**Point defects in crystals that contain platinum: maximum gap near the Fermi level, outward shift of the neighbours and maximum shift of a host atom**

In this table, 8 point defects in crystals that contain platinum appear with their maximum gap near the Fermi level, outward shift of the neighbours and maximum shift of a host atom. None of the numbers were measured. All were calculated with PBEsol in the unnamed code.

```
crystal       crystal structure                                                                 defect  max. gap near the Fermi level (eV)  mean outward shift of neighbours (Å)  max. shift of a host atom (Å)
PtSnSe4                       –                                    Pt vacancy, sheet, cell of 35 atoms                               0.637                                 0.053                           0.34
Cs2PtCl6                  Fm-3m                                           Pt vacancy, cell of 35 atoms                               0.699                                −0.065                           1.16
PtSe2                         –                             Pt-on-Se antisite, sheet, cell of 36 atoms                               1.399                                 0.008                           0.04
CdPtF6                      R-3                                            F vacancy, cell of 31 atoms                               0.891                                −0.134                           0.32
ZrPtSn2Se4S4                  –     Sn-on-Se antisite (next to 2 Sn and 1 Zr), sheet, cell of 36 atoms                               0.386                                 0.211                           0.79
PtS                    P4_2/mmc  S vacancy, −0.75% biaxial strain in the (001) plane, cell of 31 atoms                               0.559                                −0.133                           0.14
YPtSb              half-Heusler                                     Sb-on-Y antisite, cell of 24 atoms                               0.269                                −0.022                           0.04
Cs2PtCl3F3                 Fmm2                             Cl vacancy (site 2 of 2), cell of 35 atoms                               1.040                                −0.066                           0.18
```

For the Pt vacancy in Cs2PtCl6 the outward shift of the neighbours is −0.065 Å, for the Cl vacancy in Cs2PtCl3F3 it is −0.066 Å, almost the same. The maximum shift of a host atom differs clearly, with 1.16 Å for the Pt vacancy in Cs2PtCl6 and 0.18 Å for the Cl vacancy in Cs2PtCl3F3. Between outward shift of the neighbours and maximum shift of a host atom there is no evident trend across the listed crystals.